### Table of maximum gap near the Fermi level and maximum atomic spin moment: point defects in crystals that contain oxygen

Here we compare 10 point defects in crystals that contain oxygen by their maximum gap near the Fermi level and maximum atomic spin moment. The values are not measured but calculated, with PBE in CP2K. Before these calculations, the structures were relaxed with PBEsol.

```
crystal    crystal structure                             defect  max. gap near the Fermi level (eV)  max. spin moment of an atom (μB)
LuScSi2O7                 C2  Lu interstitial, cell of 34 atoms                               3.705                              0.31
Ta2O5                   Pbam         Zr-doped, cell of 28 atoms                               3.017                              0.16
SrTiO3                  Amm2       Ti vacancy, cell of 29 atoms                               2.262                              0.51
SiGeO4                C222_1         Ag-doped, cell of 24 atoms                               1.796                              0.25
GaInO3                   R3c         Cd-doped, cell of 40 atoms                               1.531                              0.13
MgZn2O3                 P31m         Ag-doped, cell of 36 atoms                               1.009                              0.26
NbNO                  P2_1/c                            12.5% C                               0.900                              0.42
TiNiO3                   R-3       Ni vacancy, cell of 39 atoms                               0.841                              1.41
AlInO3              P6_3/mmc  In interstitial, cell of 31 atoms                               0.787                              0.53
Mn3O4               I4_1/amd         Cd-doped, cell of 28 atoms                               0.468                              4.49
```

On the whole, the maximum atomic spin moment is smaller where the maximum gap near the Fermi level is larger, though the tendency is not without exceptions. Not every pair fits, however. For the Lu interstitial in LuScSi2O7 and Cd-doped GaInO3 the maximum gap near the Fermi level is 3.705 eV and 1.531 eV, and the maximum atomic spin moment is 0.31 μB and 0.13 μB, so the larger maximum gap near the Fermi level here goes with the larger maximum atomic spin moment.